# Densities of states at the Fermi level of crystals of three elements

GPAW 26.7.0 was used to calculate the densities of states at the Fermi level of 10 crystals of three elements with r2SCAN, and the results were entered in the table. Before these calculations, all structures had been relaxed using PBEsol. The mean atomic mass listed for each crystal followed from its formula and was not computed.

```
crystal   structure  mean atomic mass (u)  DOS at the Fermi level (states/eV per atom)
AgInTe2        P3m1                119.47                                        0.118
Cd3Te2Se      P-6m2                111.90                                        0.223
TaNbC          P3m1                 95.29                                        0.243
InAgSe2        P3m1                 95.16                                        0.183
TaSnC2        P-4m2                 80.92                                        0.379
VWC2          P-6m2                 64.70                                        0.506
NbSnC2        P-4m2                 58.91                                        0.489
TiCoCu2        P4mm                 58.47                                        0.448
YInN2        P4/mmm                 57.94                                        0.004
GaInN2       P4/mmm                 53.14                                        0.086
```

Of the crystals listed, VWC2 had the highest density of states at the Fermi level, 0.506 states/eV per atom, and YInN2 had the lowest density of states at the Fermi level, 0.004 states/eV per atom. No clear relation between the density of states at the Fermi level and the mean atomic mass appeared in this table.